For each of 6 sheets that contain sulfur, the table records the electron affinity and ionisation energy as calculated with PBE+D2 in Quantum ESPRESSO. The crystal structures had previously been relaxed with PBE+D3(BJ).

```
crystal      form  electron affinity (eV)  ionisation energy (eV)
MoS2     3 layers                   4.302                     5.3
GeS2     4 layers                   4.504                     5.6
As2S3    2 layers                   3.585                     5.5
In2SeS   2 layers                   4.808                     6.0
SnS2     4 layers                   5.218                     6.6
GaInS2   2 layers                   4.689                     6.2
```

Of the crystals listed, SnS2 has the highest ionisation energy, at 6.6 eV, and MoS2 the lowest, at 5.3 eV. As a rule, though not without exceptions, the crystals whose ionisation energy is higher also have the larger electron affinity. Compared with MoS2, As2S3 has the higher ionisation energy (5.5 eV against 5.3 eV) and yet the smaller electron affinity (3.585 eV against 4.302 eV).